**Young's modulus and mean nearest-neighbour distance of crystals of space group Pm-3m**

Listed below are 10 crystals of space group Pm-3m with their Young's modulus and mean nearest-neighbour distance, all calculated with PET-OMat-S using UPET 0.3.1.

| crystal | Young's modulus (GPa) | mean nearest-neighbour distance (Å) |
|---|---|---|
| Sn3PbSe4 | 58 | 3.051 |
| LaLu3S4 | 91 | 2.761 |
| Mg3ZnSe4 | 96 | 2.740 |
| Ti3CoSi8 | 97 | 2.343 |
| Fe3PdN | 109 | 2.096 |
| Sc3InB | 117 | 2.540 |
| GaCo3N | 219 | 2.030 |
| HoY3N4 | 288 | 2.448 |
| Ti3InN4 | 311 | 2.191 |
| ScTi3N4 | 404 | 2.156 |

The Young's modulus tends to fall as the mean nearest-neighbour distance rises across the table. An exception appears when HoY3N4 is compared with Fe3PdN. With a mean nearest-neighbour distance of 2.448 Å against 2.096 Å, HoY3N4 has the larger mean nearest-neighbour distance, while its Young's modulus (288 GPa) is higher than that of Fe3PdN (109 GPa). The mean nearest-neighbour distance ranges from 2.030 Å for GaCo3N to 3.051 Å for Sn3PbSe4.